Maximum shift of a host atom and defect formation energy for a set of point defects in crystals that contain zirconium

The following table gives the calculated maximum shift of a host atom and defect formation energy for each of 11 point defects in crystals that contain zirconium. All values were obtained with PBE in VASP.

```
crystal    crystal structure                                                                      defect  max. shift of a host atom (Å)  defect formation energy (eV)
ZrHfC2                P4/mmm                                         Zr-on-Hf antisite, cell of 32 atoms                            0.0                         0.171
ZrTi3O8                   Pm                                           Zr interstitial, cell of 25 atoms                            0.5                         0.926
ZrTiPTe2                   –           Te-on-P antisite (next to 4 Ti and 2 Zr), sheet, cell of 20 atoms                            0.2                         1.678
ZrSi                    Cmcm                                         Zr-on-Si antisite, cell of 28 atoms                            0.2                         2.127
ZrTiN2                 P-6m2                                                Zr vacancy, cell of 35 atoms                            0.1                         3.525
ZrHf2C2N                P3m1  C interstitial, +2.4% biaxial strain in the (0001) plane, cell of 25 atoms                            0.6                         4.054
Zr2HfN3                P-3m1                                            C interstitial, cell of 37 atoms                            0.7                         4.270
Zr2AlN              P6_3/mmc                                                 N vacancy, cell of 31 atoms                            0.1                         4.400
ZrHfO4                    Pc                                   O vacancy (site 3 of 4), cell of 23 atoms                            0.1                         5.995
Li2ZrTeO6                 R3                           Te-on-Li antisite (site 2 of 2), cell of 40 atoms                            0.3                         7.598
ZrHf3O8                I-42m                                  Hf vacancy (site 2 of 2), cell of 23 atoms                            0.2                        16.128
```

No consistent connection between the defect formation energy and the maximum shift of a host atom can be discerned in these data. The maximum shift of a host atom ranges from 0.0 Å for the Zr-on-Hf antisite in ZrHfC2 to 0.7 Å for the C interstitial in Zr2HfN3.

The defect energies are for neutral defects, with atoms exchanged with the pure elements.